Maximum shift of a host atom, outward shift of the neighbours, density of states near the Fermi level and defect formation energy calculated for point defects in crystals that contain tin

We calculated the maximum shift of a host atom, outward shift of the neighbours, density of states near the Fermi level and defect formation energy of 9 point defects in crystals that contain tin with PBEsol in the unnamed plane-wave code. The results are collected in the table.

\begin{tabular}{lrrrrrr}
\hline
crystal & crystal structure & defect & max. shift of a host atom (Å) & mean outward shift of neighbours (Å) & DOS within 0.4 eV of the Fermi level (states/eV per atom) & defect formation energy (eV) \\
\hline
Si4Sn3C3 & R3m & C vacancy (site 3 of 3), cell of 29 atoms & 1.22 & -1.2 & 0.200 & -2.46 \\
Cu3Ag3Sn2 & Pm & Sn-on-Ag antisite (site 1 of 3), cell of 32 atoms & 0.13 & 0.1 & 0.250 & 0.83 \\
Nb4Sn3 & I4/mmm & Sn-on-Nb antisite (14-fold site), cell of 35 atoms & 0.16 & 0.1 & 0.545 & 2.10 \\
ScAgSn & P-62m & Sc-on-Sn antisite (next to 6 Ag and 3 Sc), cell of 27 atoms & 0.07 & 0.0 & 0.559 & 2.13 \\
SiGe7Sn2 & Cm & Ge vacancy (site 7 of 7), cell of 29 atoms & 0.51 & -0.4 & 0.252 & 2.47 \\
SiGe3Sn4 & Pm & Sn vacancy (site 1 of 4), cell of 31 atoms & 0.58 & -0.5 & 0.287 & 2.51 \\
Si3GeSn & R3m & Si vacancy (site 1 of 6), cell of 29 atoms & 1.61 & -0.5 & 0.192 & 2.56 \\
Pt3Sn4 & R-3m & Sn vacancy (6-fold site), cell of 27 atoms & 0.12 & 0.1 & 0.364 & 2.58 \\
Zr3Sn & Fm-3m & Sn vacancy, cell of 31 atoms & 0.19 & -0.2 & 1.296 & 2.63 \\
\hline
\end{tabular}

The 4 crystals that contain silicon have a mean outward shift of the neighbours of -0.7 Å. For the others, the mean is 0.0 Å. The outward shift of the neighbours and the maximum shift of a host atom tend to run in opposite directions: a larger outward shift of the neighbours usually comes with a smaller maximum shift of a host atom. The Sn-on-Ag antisite in Cu3Ag3Sn2 does not follow this tendency: its outward shift of the neighbours is larger than that of the Sc-on-Sn antisite in ScAgSn (0.1 Å compared with 0.0 Å), yet its maximum shift of a host atom is larger (0.13 Å compared with 0.07 Å).

All defects are treated as neutral. Their energies are given for atoms exchanged with the pure elements.